## Calculated Fermi velocity, volume per atom, density and density of states near the Fermi level for crystals of space group P4/mmm

We ran PBEsol calculations in VASP for 21 crystals of space group P4/mmm, and the table gives their Fermi velocity, volume per atom, density and density of states near the Fermi level.

```
crystal,mean Fermi velocity (×10⁵ m/s),volume per atom (Å³),density (g/cm³),DOS within 0.2 eV of the Fermi level (states/eV per atom)
MnCo2Ni,2.315,10.3,9.32,1.462
MnCo3,1.997,11.0,8.77,1.221
NbCo2Ni,2.417,11.6,9.61,0.677
Fe2CoRh,2.893,12.0,9.49,0.832
MnGa2Ru,3.789,13.2,9.30,0.565
Ta2SiN,6.478,13.6,12.33,0.511
NaPbO2,7.629,13.7,7.94,0.179
CoCuAg2,3.206,13.9,10.13,0.874
TiTaMo2,4.602,15.8,11.02,1.208
LuCd2Pt,6.496,19.7,12.56,0.478
BaMnPd2,4.596,20.1,8.36,0.482
InAuAs2,8.746,20.3,9.46,0.482
YInP2,5.506,21.7,5.09,0.362
LiLaAg2,5.366,22.3,6.74,0.629
MgIn,12.948,22.4,5.15,0.393
ZnSnSe2,8.371,22.4,6.33,0.224
ZnCdTe2,5.369,25.1,7.16,0.484
ZnPbBi2,10.031,26.8,10.68,0.504
MgPbBi2,9.456,28.3,9.54,0.497
YPbBi2,7.245,28.7,10.34,0.557
BaMg2Pb,5.136,31.1,5.24,0.649
```

- For the volume per atom, the two ends of the table are MnCo2Ni at 10.3 Å³ and BaMg2Pb at 31.1 Å³.
- In most pairs, the crystal with the larger volume per atom also has the higher Fermi velocity.
- BaMg2Pb and InAuAs2 go against this. The volume per atom is 31.1 Å³ for BaMg2Pb and 20.3 Å³ for InAuAs2, while the Fermi velocity is 5.136 ×10⁵ m/s for BaMg2Pb and 8.746 ×10⁵ m/s for InAuAs2, so BaMg2Pb has the lower Fermi velocity despite its larger volume per atom.
- With a volume per atom of 22.3 Å³ for LiLaAg2 and 22.4 Å³ for MgIn, the two are close in volume per atom. Their Fermi velocities, 5.366 ×10⁵ m/s and 12.948 ×10⁵ m/s, are clearly apart.
- Of the crystals in the table, 3 contain bismuth. Their mean volume per atom is 27.9 Å³, and that of the others is 17.8 Å³.